**Computed values for films with (11-20) faces: band gap and electron affinity**

The table lists the band gap and electron affinity of 8 films with (11-20) faces. The values were calculated with HSEsol in VASP. Before the calculations, all structures were relaxed with LDA.

```
crystal          crystal structure                    film  band gap (eV)  electron affinity (eV)
NaYF4(11-20)                     –   8 Å, Y at the surface            7.9                   1.068
MgSnSeS(11-20)                 R3m                   5.9 Å            2.3                   3.045
Hg2TeSe(11-20)                P3m1                   4.4 Å            2.3                   3.476
CdHgSeS(11-20)                 R3m                   6.3 Å            2.1                   4.035
AlIn2Sb3(11-20)               P3m1                   6.7 Å            0.5                   4.613
BP(11-20)                 wurtzite                   9.5 Å            1.9                   4.075
Na2YTlF8(11-20)                  –  8 Å, Tl at the surface            5.4                   3.789
Cd2TeSe(11-20)                P3m1                   8.8 Å            2.4                   3.764
```

AlIn2Sb3(11-20) has the largest electron affinity in the table (4.613 eV). The smallest belongs to NaYF4(11-20) (1.068 eV). The table shows a tendency. The larger the electron affinity, the smaller the band gap, in most cases. Compare Na2YTlF8(11-20) and MgSnSeS(11-20). The electron affinity is 3.789 eV for Na2YTlF8(11-20) and 3.045 eV for MgSnSeS(11-20). The band gap is 5.4 eV for Na2YTlF8(11-20) and 2.3 eV for MgSnSeS(11-20). So Na2YTlF8(11-20) has the larger electron affinity but the larger band gap. With an electron affinity of 3.789 eV, Na2YTlF8(11-20) is close to Cd2TeSe(11-20) at 3.764 eV. Yet the band gap of Na2YTlF8(11-20) is 5.4 eV, against 2.4 eV for Cd2TeSe(11-20).